# Minimum direct gaps of crystals of space group P6_3/mmc: Calculated Values

For 12 crystals of space group P6_3/mmc, the minimum direct gaps were calculated with PBEsol using FLEUR MaX-R8.1, and the table gives the results. All calculations use structures previously relaxed with PBE. Of the quantities shown, the mean atomic mass is the one set by the formula alone.

| crystal | mean atomic mass (u) | minimum direct gap (eV) |
|---|---|---|
| InCuO2 | 52.59 | 0.507 |
| C | 12.01 | 4.905 |
| GaCuO2 | 41.32 | 1.384 |
| AlCuO2 | 30.63 | 2.484 |
| Na3Sb | 47.68 | 0.358 |
| ScN | 29.48 | 1.099 |
| LiBC | 9.92 | 1.336 |
| NaBiO2 | 65.99 | 1.732 |
| PbTe | 167.40 | 1.091 |
| Na2S | 26.01 | 1.597 |
| K3P | 37.07 | 0.280 |
| YAgO2 | 57.19 | 2.647 |

Across the table, the minimum direct gap says little about the mean atomic mass. ScN and PbTe match closely in minimum direct gap (1.099 eV, 1.091 eV) yet not in mean atomic mass (29.48 u, 167.40 u).